Crystals of space group F-43m and their calculated Fermi velocity, formation energy and mean nearest-neighbour distance

For 14 crystals of space group F-43m, we calculated the Fermi velocity, formation energy and mean nearest-neighbour distance with PBEsol, using VASP. The results are collected in the table below. The column for the mean atomic mass is derived from the formula rather than from the calculations.

| crystal | mean Fermi velocity (×10⁵ m/s) | mean atomic mass (u) | formation energy (eV/atom) | mean nearest-neighbour distance (Å) |
|---|---|---|---|---|
| LuAlNiRe | 3.98 | 111.71 | −0.046 | 2.715 |
| NiAg2Sn | 7.98 | 98.29 | 0.021 | 2.757 |
| AlCu2Au | 12.24 | 87.76 | −0.234 | 2.602 |
| NiCu2Pt | 2.21 | 95.22 | −0.008 | 2.511 |
| Zn2AlPd | 12.87 | 66.04 | −0.342 | 2.634 |
| LiCdAuSn | 10.15 | 108.76 | −0.294 | 2.899 |
| InCu2Ag | 12.86 | 87.45 | 0.064 | 2.700 |
| NiCuRuMo | 2.21 | 79.81 | 0.172 | 2.554 |
| Li2CdIr | 5.42 | 79.63 | −0.027 | 2.698 |
| MnAlFePt | 1.52 | 83.21 | −0.424 | 2.545 |
| LiTlCuAu | 11.77 | 117.96 | −0.170 | 2.742 |
| Fe2PtPb | 4.18 | 128.49 | 0.286 | 2.715 |
| Cd2AgSn | 10.50 | 112.85 | 0.108 | 3.035 |
| Ag2AuSn | 10.26 | 132.85 | −0.058 | 2.883 |

No systematic connection between the mean atomic mass and the formation energy is apparent in these results.